The following table presents calculated values of the effective electron mass and mean nearest-neighbour distance for 7 crystals of space group P6_3/mmc. The calculations were performed in GPAW with r2SCAN.

\begin{tabular}{lrr}
\hline
crystal & electron mass (mₑ) & mean nearest-neighbour distance (Å) \\
\hline
SnTe & 1.153 & 3.1114 \\
Li3Sb & 0.294 & 2.7107 \\
Li3As & 0.303 & 2.5497 \\
Li3P & 0.311 & 2.4845 \\
MgHCl & 0.435 & 2.0253 \\
GaInO3 & 0.217 & 1.9988 \\
ScZn4AlO7 & 0.321 & 1.9465 \\
\hline
\end{tabular}

Among these crystals, the effective electron mass is largest for SnTe (1.153 mₑ) and smallest for GaInO3 (0.217 mₑ). Within this table, the mean nearest-neighbour distance and the effective electron mass show no clear relation to each other. In the sequence Li3P 0.311 mₑ, Li3As 0.303 mₑ, Li3Sb 0.294 mₑ, where only one element changes down a group, each step brings a fall in the effective electron mass.